Here we look at 6 crystals that contain molybdenum. Their band gaps were calculated with EV93, using VASP, and are collected in the table. These calculations start from structures that had already been relaxed with r2SCAN+rVV10. Keep in mind that the mean atomic mass needs no calculation of this kind, since the formula alone fixes it.

\begin{tabular}{lrrr}
\hline
crystal & structure & band gap (eV) & mean atomic mass (u) \\
\hline
MoSe2 & P6\_3/mmc & 1.0 & 84.63 \\
MoSe2 & P-6m2 & 1.1 & 84.63 \\
MoO3 & P2\_1/m & 2.1 & 35.99 \\
MoSe2 & R3m & 1.1 & 84.63 \\
MoSe2 & CdI2 type & 0.0 & 84.63 \\
MoSe2 & Pa-3 & 0.0 & 84.63 \\
\hline
\end{tabular}

Crystals with a larger band gap mostly have a lower mean atomic mass.